**Calculated mean nearest-neighbour distance and density of states near the Fermi level for crystals that contain selenium**

The table lists the mean nearest-neighbour distance and density of states near the Fermi level of 10 crystals that contain selenium, calculated with rev-vdW-DF2 in VASP 6.6.1.

| crystal | structure | mean nearest-neighbour distance (Å) | DOS within 0.2 eV of the Fermi level (states/eV per atom) |
|---|---|---|---|
| HfWSnSe6 | P3m1 | 2.652 | 0.22 |
| CdSnSe2 | P4mm | 2.771 | 0.22 |
| FeSe | Pnma | 2.334 | 0.83 |
| HfSnSe2S2 | P2/m | 2.620 | 0.21 |
| NbSnTe2Se2 | P2/m | 2.718 | 0.41 |
| TiMnSe2Br2 | Pmm2 | 2.564 | 0.47 |
| Se2C | CdI2 type | 2.266 | 0.62 |
| PtReTe2Se2 | Pm | 2.571 | 0.54 |
| Ti3Te2Se2S2 | C2/m | 2.527 | 0.37 |
| WSn2Se6 | C2/m | 2.617 | 0.52 |

At 0.83 states/eV per atom, the density of states near the Fermi level of FeSe is the highest in the table. At 0.21 states/eV per atom, that of HfSnSe2S2 is the lowest. Crystals with a higher density of states near the Fermi level mostly have a smaller mean nearest-neighbour distance. Compare WSn2Se6 and Ti3Te2Se2S2: the density of states near the Fermi level of WSn2Se6 is higher (0.52 states/eV per atom against 0.37 states/eV per atom), but its mean nearest-neighbour distance is larger (2.617 Å against 2.527 Å). A further exception: with 0.41 states/eV per atom against 0.21 states/eV per atom, NbSnTe2Se2 has a higher density of states near the Fermi level than HfSnSe2S2, yet a larger mean nearest-neighbour distance (2.718 Å against 2.620 Å). The density of states near the Fermi level averages 0.32 states/eV per atom among the 5 crystals that contain tin and 0.57 states/eV per atom among the rest.